For 10 elemental crystals, the density and volume per atom were calculated with PBE in the unnamed plane-wave code and collected in the table below.

```json
[
  {"crystal": "Sr (Cmcm)", "density (g/cm³)": 2.62, "volume per atom (Å³)": 55.58},
  {"crystal": "Bi (P3_121)", "density (g/cm³)": 9.85, "volume per atom (Å³)": 35.23},
  {"crystal": "Al (Fmmm)", "density (g/cm³)": 2.63, "volume per atom (Å³)": 17.01},
  {"crystal": "Ag (fcc)", "density (g/cm³)": 10.03, "volume per atom (Å³)": 17.85},
  {"crystal": "Si (Cmce)", "density (g/cm³)": 2.75, "volume per atom (Å³)": 16.97},
  {"crystal": "C (P3_112)", "density (g/cm³)": 2.16, "volume per atom (Å³)": 9.22},
  {"crystal": "V (P-3m1)", "density (g/cm³)": 6.11, "volume per atom (Å³)": 13.85},
  {"crystal": "Sn (P-1)", "density (g/cm³)": 7.15, "volume per atom (Å³)": 27.58},
  {"crystal": "As (P4/nmm)", "density (g/cm³)": 6.04, "volume per atom (Å³)": 20.59},
  {"crystal": "Cr (Pm-3n)", "density (g/cm³)": 7.38, "volume per atom (Å³)": 11.70}
]
```

- No crystal in the table exceeded Sr in volume per atom, which came to 55.58 Å³, and none fell below C, at 9.22 Å³.
- Sorting the crystals by density left their values of volume per atom without any clear pattern.
- Density was taken as the mean atomic mass divided by the volume per atom. With the mass in u and the volume in Å³, the quotient was multiplied by 1.6605 to give g/cm³.
- With a density of 2.62 g/cm³, Sr was close to Al (2.63 g/cm³), but its volume per atom of 55.58 Å³ differed clearly from the 17.01 Å³ of Al.

With PBE, volumes usually come out slightly above measured values. The densities recorded here were therefore expected to be slightly too low.